Table of volume per atom and band gap for crystals of space group I-4

The table lists the volume per atom and band gap of 7 crystals of space group I-4, as calculated with optB86b-vdW in VASP 6.6.1.

```
crystal    volume per atom (Å³)  band gap (eV)
BAsO4                      11.4          4.271
LaYV2O8                    12.6          2.747
LiAgB2O4                    8.6          2.633
LiAgB2S4                   15.4          2.057
LiAgB2Se4                  18.5          1.941
LiAgB2Te4                  23.7          1.440
Si2GeSnN4                  12.7          0.000
```

In most cases, the band gap is smaller where the volume per atom is larger. The tendency is not followed by LiAgB2Se4 and Si2GeSnN4. Although the volume per atom of LiAgB2Se4 is larger (18.5 Å³ against 12.7 Å³), its band gap is larger than that of Si2GeSnN4 (1.941 eV against 0.000 eV).